Listed here are the gap between filled and empty levels and maximum atomic spin moment of 10 point defects in crystals that contain silicon. All values were obtained from LAK calculations run in VASP. The structures used were not relaxed with the present method but had been relaxed earlier with r2SCAN.

```
crystal     crystal structure                                      defect  gap between filled and empty levels (eV)  max. spin moment of an atom (μB)
Si3Ge3N8                   C2                  Al-doped, cell of 28 atoms                                       0.0                              0.10
Si7Ge                      Pm                Ge vacancy, cell of 31 atoms                                       0.0                              0.25
Hf2Si3C5                  R3m                  Ta-doped, cell of 30 atoms                                       0.0                              0.17
SiGe2Sn3N8               Imm2  Sn vacancy (4-fold site), cell of 27 atoms                                       0.0                              0.41
Hf3Si3N8                   C2                  Ga-doped, cell of 28 atoms                                       0.0                              0.21
SiGe5N8                    Pm                  Ga-doped, cell of 28 atoms                                       0.0                              0.19
SiC               zinc blende                                     12.5% V                                       0.0                              1.00
Si11Ge3                    Cm  Ge vacancy (site 3 of 3), cell of 55 atoms                                       0.3                              0.00
Li2SiO3                Cmc2_1                  Al-doped, cell of 36 atoms                                       0.4                              0.37
SiO2                 P4_12_12                                      25% Fe                                       0.8                              3.36
```

Of all entries, SiO2 with 25% Fe has the largest maximum atomic spin moment, at 3.36 μB, while the Ge vacancy in Si11Ge3 has the smallest maximum atomic spin moment, at 0.00 μB. No consistent tendency linking gap between filled and empty levels to maximum atomic spin moment can be made out from these data.